Calculated maximum atomic spin moment and density of states near the Fermi level are given for 8 films with (100) faces. The calculations used r2SCAN and were run in VASP. All calculations used geometries relaxed beforehand with PBEsol.

| crystal | crystal structure | film | max. spin moment of an atom (μB) | DOS within 0.2 eV of the Fermi level (states/eV per atom) |
|---|---|---|---|---|
| CeAgSb2(100) | P4/nmm | 4.4 Å | 1.0 | 0.4 |
| Ti2GaIn4(100) | – | 10 Å, Ga at the surface | 1.1 | 0.6 |
| Co2C(100) | Pnnm | 8.6 Å | 1.3 | 0.6 |
| VO2(100) | P4_2/mnm | 9.1 Å | 1.4 | 0.3 |
| VAl3(100) | I4/mmm | 7.5 Å | 1.6 | 0.5 |
| Cr3SbP2(100) | – | 8 Å, Sb at the surface | 1.8 | 0.7 |
| VPd3(100) | I4/mmm | 7.6 Å | 1.9 | 0.7 |
| Fe2As(100) | P4/nmm | 8.9 Å | 2.8 | 0.8 |

Fe2As(100) has the largest maximum atomic spin moment in this set (2.8 μB). The smallest value is that of CeAgSb2(100) (1.0 μB). In general, the density of states near the Fermi level is higher where the maximum atomic spin moment is larger. The relation is a tendency, not a rule. A counterexample is VO2(100) against Ti2GaIn4(100): its maximum atomic spin moment is larger (1.4 μB against 1.1 μB), but its density of states near the Fermi level of 0.3 states/eV per atom is lower than the 0.6 states/eV per atom of Ti2GaIn4(100).